# Band gap and lattice parameter c across crystals of space group I4/m that contain nitrogen, as calculated

Unnamed-code calculations at the r2SCAN level supplied the band gap and lattice parameter c of the 8 crystals of space group I4/m that contain nitrogen collected here. One column stands apart: the mean atomic mass follows from the composition, not from the calculations.

| crystal | band gap (eV) | c (Å) | mean atomic mass (u) |
|---|---|---|---|
| HfTi4N4 | 0.00 | 4.22 | 47.3 |
| Ta4N5 | 0.00 | 4.27 | 88.2 |
| ZrTi4N5 | 0.00 | 4.33 | 35.3 |
| Sc4AlN5 | 0.68 | 4.45 | 27.7 |
| Sc4InN5 | 1.32 | 4.52 | 36.5 |
| LuSc4N5 | 0.27 | 4.56 | 42.5 |
| YSc4N5 | 0.42 | 4.60 | 33.9 |
| Y4HfN5 | 0.00 | 4.81 | 60.4 |

Splitting the table helps: the 4 entries that contain scandium average 0.67 eV in band gap, the remaining ones 0.00 eV. Where the band gap is larger, the mean atomic mass is usually lower. Sc4InN5 and YSc4N5 do not fit the pattern. The band gap of Sc4InN5, 1.32 eV, is larger than that of YSc4N5, 0.42 eV, but its mean atomic mass is higher: 36.5 u versus 33.9 u. LuSc4N5 and ZrTi4N5 likewise do not follow the rule. The band gap of LuSc4N5 is 0.27 eV and thus larger than that of ZrTi4N5 at 0.00 eV, whereas the mean atomic mass of LuSc4N5, 42.5 u, is higher than that of ZrTi4N5, 35.3 u.